Below are 6 crystals of space group Imm2. For each one, the table shows the band gap and longitudinal speed of sound that come out of our r2SCAN calculations in the unnamed code.

```json
[
  {"crystal": "AlInBSb3", "band gap (eV)": 0.00, "longitudinal speed of sound (km/s)": 4.43},
  {"crystal": "SiGe3Sn2", "band gap (eV)": 0.16, "longitudinal speed of sound (km/s)": 4.83},
  {"crystal": "SiGe", "band gap (eV)": 0.65, "longitudinal speed of sound (km/s)": 6.57},
  {"crystal": "Ga2InN3", "band gap (eV)": 1.06, "longitudinal speed of sound (km/s)": 6.71},
  {"crystal": "CuSi2P3", "band gap (eV)": 0.00, "longitudinal speed of sound (km/s)": 7.60},
  {"crystal": "TaVN2", "band gap (eV)": 0.00, "longitudinal speed of sound (km/s)": 7.88}
]
```

Sorting by longitudinal speed of sound doesn't sort the crystals by band gap in any clear way.